### Calculated Poisson's ratio and band gap of crystals that contain gallium

Listed below are 10 crystals that contain gallium, each with its Poisson's ratio and band gap as calculated with r2SCAN in GPAW.

```json
[
  {"crystal": "LiGa2Au", "structure": "Heusler", "Poisson's ratio": 0.421, "band gap (eV)": 0.0},
  {"crystal": "AlGaAu", "structure": "half-Heusler", "Poisson's ratio": 0.369, "band gap (eV)": 0.0},
  {"crystal": "LiGa2Ir", "structure": "Heusler", "Poisson's ratio": 0.360, "band gap (eV)": 0.0},
  {"crystal": "LiGa2Pt", "structure": "Heusler", "Poisson's ratio": 0.359, "band gap (eV)": 0.0},
  {"crystal": "LiGaHg2Te4", "structure": "I-4", "Poisson's ratio": 0.317, "band gap (eV)": 0.9},
  {"crystal": "AlGa2SbP2", "structure": "P3m1", "Poisson's ratio": 0.247, "band gap (eV)": 0.3},
  {"crystal": "AlGa3SbAs3", "structure": "R3m", "Poisson's ratio": 0.245, "band gap (eV)": 0.7},
  {"crystal": "Ga3SbAs2", "structure": "P3m1", "Poisson's ratio": 0.242, "band gap (eV)": 0.0},
  {"crystal": "Ga3As2P", "structure": "P3m1", "Poisson's ratio": 0.240, "band gap (eV)": 1.3},
  {"crystal": "Ga2TeSeS", "structure": "Cc", "Poisson's ratio": 0.210, "band gap (eV)": 2.3}
]
```

Although Ga3SbAs2 and Ga3As2P are almost alike in Poisson's ratio, at 0.242 and 0.240, their band gaps of 0.0 eV and 1.3 eV are clearly apart. Broadly, the Poisson's ratio and the band gap move in opposite directions, with some exceptions. Against this tendency, LiGaHg2Te4 has a higher Poisson's ratio than Ga3SbAs2 (0.317 against 0.242) but a larger band gap (0.9 eV against 0.0 eV). Whether every one of these crystals can be made is not something these calculations reveal, and some exist only on paper.